The mean nearest-neighbour distance, minimum optical phonon frequency, maximum zone-centre phonon frequency without LO shift and density of crystals of space group P4/mmm

The table below lists the mean nearest-neighbour distance, minimum optical phonon frequency, maximum zone-centre phonon frequency without LO shift and density of 11 crystals of space group P4/mmm. I calculated all values with PBEsol in VASP 6.6.1.

```
crystal,mean nearest-neighbour distance (Å),min. optical phonon at Γ (cm⁻¹),"max. phonon at Γ, no LO shift (cm⁻¹)",density (g/cm³)
Rb2ClF,3.10,-61.99,173.42,3.140
In2Ir,2.79,89.19,203.36,11.671
Ti2TaMo3,2.73,47.98,260.80,9.971
TaVW2,2.72,138.29,267.57,16.116
TaAl2Ru3,2.62,93.09,377.80,10.613
TiPbSO2,2.22,-302.82,383.77,7.021
Be2PtRu,2.40,117.63,505.06,12.076
NaTi2SbC,2.31,44.20,555.86,5.219
ScTaPb2O6,2.14,-133.10,762.12,9.182
La2TiRuO6,2.09,-211.84,782.86,7.222
Ca2ZrPbO6,2.23,-178.73,785.28,5.538
```

A higher density usually goes with a higher minimum optical phonon frequency here. The tendency does not hold for TiPbSO2 and Rb2ClF. The density of TiPbSO2 is 7.021 g/cm³ and that of Rb2ClF is 3.140 g/cm³, but the minimum optical phonon frequency of TiPbSO2, -302.82 cm⁻¹, is lower than the -61.99 cm⁻¹ of Rb2ClF. Averaged over the 4 crystals that contain tantalum, the density is 11.470 g/cm³, compared with 7.412 g/cm³ for the remaining crystals. A negative entry in this table of phonon frequencies stands for an imaginary frequency, and such a frequency tells us that the structure, as given, is not stable.